Point defects in crystals that contain lithium: gap between filled and empty levels and maximum atomic spin moment

This data set holds 7 point defects in crystals that contain lithium with their gap between filled and empty levels and maximum atomic spin moment, all calculated with LAK using VASP 6.6.1. The crystal structures had been relaxed with r2SCAN before these calculations.

| crystal | crystal structure | defect | gap between filled and empty levels (eV) | max. spin moment of an atom (μB) |
|---|---|---|---|---|
| Li2PtH4 | I4/mmm | Li vacancy, cell of 27 atoms | 0.000 | 0.202 |
| Li4Nb3Mn3Te2O16 | Cm | Li vacancy (site 2 of 4), cell of 27 atoms | 0.678 | 4.493 |
| Li3N | P6/mmm | C-doped, cell of 32 atoms | 0.000 | 0.389 |
| Li2SiO3 | Cmc2_1 | Al-doped, cell of 36 atoms | 0.368 | 0.373 |
| LiTaO3 | R3c | Fe-doped, cell of 40 atoms | 0.000 | 3.436 |
| Li2S | antifluorite | Cd-doped, cell of 48 atoms | 0.825 | 0.252 |
| Li3BrCl2 | Immm | Te-doped, cell of 30 atoms | 1.588 | 0.438 |

Knowing the gap between filled and empty levels of a crystal here gave no clear indication of its maximum atomic spin moment.